Each row gives band gap, effective electron mass and formation energy for one of 10 crystals that contain fluorine. The values come from PBEsol calculations in VASP.

| crystal | structure | band gap (eV) | electron mass (mₑ) | formation energy (eV/atom) |
|---|---|---|---|---|
| KAl2AgF8 | Cmmm | 3.14 | 0.66 | -2.99 |
| SrF2 | Pnma | 7.15 | 0.48 | -3.93 |
| Tl2SiF6 | Fm-3m | 4.77 | 0.53 | -2.65 |
| BaSr2PbHF7 | Pm | 3.82 | 0.95 | -3.13 |
| BaSrI2F2 | R-3m | 2.14 | 0.73 | -2.67 |
| InAsF4 | Cmmm | 0.84 | 0.60 | -1.81 |
| CaHgF4 | P4/nmm | 1.98 | 0.51 | -2.69 |
| NaBrF | I4/mmm | 0.83 | 0.65 | -1.77 |
| Cd2HgF6 | Immm | 1.84 | 0.35 | -1.92 |
| CsRbMg2F6 | P4/mmm | 7.02 | 0.45 | -3.26 |

Crystals with a larger band gap mostly have a lower formation energy. Compare Tl2SiF6 with KAl2AgF8. The band gap is 4.77 eV for Tl2SiF6 and 3.14 eV for KAl2AgF8. The formation energy is -2.65 eV/atom for Tl2SiF6 and -2.99 eV/atom for KAl2AgF8, so Tl2SiF6 has the higher formation energy despite its larger band gap.